Density, density of states near the Fermi level and mean nearest-neighbour distance for a set of crystals that contain silicon

Calculations with vdW-DF3-opt1 in Quantum ESPRESSO gave the density, density of states near the Fermi level and mean nearest-neighbour distance of 7 crystals that contain silicon, which are listed in the table.

| crystal | density (g/cm³) | DOS within 0.2 eV of the Fermi level (states/eV per atom) | mean nearest-neighbour distance (Å) |
|---|---|---|---|
| NiPd2IrSi4 (Pm) | 8.53 | 0.2 | 2.376 |
| CoNiPd2Si4 (Pm) | 6.91 | 0.3 | 2.326 |
| Ni2SiGe (P2_1) | 7.49 | 0.4 | 2.355 |
| HfTaSi (Fmmm) | 12.70 | 0.5 | 2.649 |
| Pt2Si (antifluorite) | 14.94 | 0.6 | 2.471 |
| Pd2Si (antifluorite) | 8.70 | 0.6 | 2.463 |
| TaNbSi (Fmmm) | 10.43 | 0.6 | 2.601 |

- Although NiPd2IrSi4 and Pd2Si were close in density, at 8.53 g/cm³ and 8.70 g/cm³, their densities of states near the Fermi level of 0.2 states/eV per atom and 0.6 states/eV per atom were clearly apart.
- A higher density tended to go with a higher density of states near the Fermi level in this table.
- Not every pair followed it. HfTaSi had a higher density than Pd2Si (12.70 g/cm³ against 8.70 g/cm³), but a density of states near the Fermi level of 0.5 states/eV per atom, which was lower than the 0.6 states/eV per atom of Pd2Si.
- The 3 crystals that contain nickel averaged 0.3 states/eV per atom in density of states near the Fermi level, while all other crystals averaged 0.6 states/eV per atom.